## Table of Young's modulus, transverse speed of sound, mean nearest-neighbour distance and elastic constant C13 for crystals of space group P4/mmm that contain oxygen

The table below lists the Young's modulus, transverse speed of sound, mean nearest-neighbour distance and elastic constant C13 of 8 crystals of space group P4/mmm that contain oxygen, which we calculate with CHGNet 0.3.0 in the chgnet package.

| crystal | Young's modulus (GPa) | transverse speed of sound (km/s) | mean nearest-neighbour distance (Å) | C13 (GPa) |
|---|---|---|---|---|
| Sr3HfNb2O9 | 141.69 | 2.9 | 2.2081 | 84 |
| La2TiNiO6 | 142.68 | 2.8 | 2.0905 | 106 |
| Ba2VFeO6 | 159.13 | 3.2 | 2.1242 | 89 |
| NbPbNO2 | 159.23 | 2.7 | 2.2178 | 128 |
| Ba2NbFeO6 | 161.15 | 3.2 | 2.1803 | 83 |
| Ca2VGeO6 | 182.04 | 3.9 | 2.0503 | 128 |
| La2ScAlO6 | 196.56 | 3.5 | 2.0872 | 124 |
| CrReO6 | 205.05 | 3.9 | 1.8577 | 26 |

Of all crystals in the table, NbPbNO2 has the largest mean nearest-neighbour distance (2.2178 Å) and CrReO6 the smallest (1.8577 Å). In most cases, a larger mean nearest-neighbour distance goes together with a lower transverse speed of sound.

The tendency does not hold for Ba2NbFeO6 and La2TiNiO6. With 2.1803 Å against 2.0905 Å, Ba2NbFeO6 has the larger mean nearest-neighbour distance, yet its transverse speed of sound (3.2 km/s) is higher than that of La2TiNiO6 (2.8 km/s). The mean nearest-neighbour distance of La2TiNiO6 (2.0905 Å) is close to that of La2ScAlO6 (2.0872 Å), while their transverse speeds of sound differ clearly: 2.8 km/s against 3.5 km/s.